### Calculated electron–phonon coupling constant and Fermi velocity of crystals that contain palladium

For 15 crystals that contain palladium, the table gives the electron–phonon coupling constant and Fermi velocity. The calculations used r2SCAN as implemented in the unnamed code.

```
crystal    structure  electron–phonon coupling λ  mean Fermi velocity (×10⁵ m/s)
PdRu          P4/nmm                        0.50                           4.762
Cu2Pd         I4/mmm                        0.10                           9.144
PdPtGe         I-4m2                        0.25                          10.008
CuPd2         I4/mmm                        0.19                           3.351
Nb3Pd           Cmmm                        0.61                           4.781
PdPt3           Cmmm                        0.54                           3.322
Ag3Pd     Cu3Au type                        0.12                           9.818
PdSe       NiAs type                        0.83                           5.068
Au3Pd         I4/mmm                        0.13                           9.882
ZnPd          P4/mmm                        0.18                          11.175
PdPt2         I4/mmm                        0.51                           3.436
Ag3Pd         I4/mmm                        0.09                          11.080
NiAuPdSn        P3m1                        0.35                           5.115
InAuPd2       P4/mmm                        0.14                           6.420
LiPd       CsCl type                        0.12                           8.300
```

The electron–phonon coupling constant ranges from 0.09 for Ag3Pd (I4/mmm) to 0.83 for PdSe. There is a tendency for the Fermi velocity to decrease as the electron–phonon coupling constant increases. For ZnPd and Cu2Pd the order is not as expected. ZnPd has a larger electron–phonon coupling constant (0.18 against 0.10) and a higher Fermi velocity (11.175 ×10⁵ m/s against 9.144 ×10⁵ m/s). PdPtGe and LiPd are also an exception. PdPtGe has the larger electron–phonon coupling constant (0.25 against 0.12), yet its Fermi velocity is higher (10.008 ×10⁵ m/s against 8.300 ×10⁵ m/s).